The table lists lattice parameter b and lattice parameter a for 6 crystals of space group P2_1/m that contain platinum. All values are calculated with PBE in Quantum ESPRESSO.

```
crystal   b (Å)   a (Å)
Pt2SiGe    3.67  5.7334
NiPtSiGe   3.55  5.4780
PtIrSi2    3.58  5.4711
Ni2Pt      2.67  4.4701
PdPtSi2    3.58  5.6169
NiPtGe2    3.64  5.5172
```

Pt2SiGe has the largest lattice parameter a (5.7334 Å), and Ni2Pt has the smallest lattice parameter a (4.4701 Å). Lattice parameter a and lattice parameter b tend to rise together in this table.

Against the trend, NiPtSiGe has a larger lattice parameter a than PtIrSi2, 5.4780 Å against 5.4711 Å, while its lattice parameter b of 3.55 Å is smaller than the 3.58 Å of PtIrSi2. For the 3 crystals that contain nickel, the mean lattice parameter a is 5.1551 Å, compared with 5.6071 Å for the rest.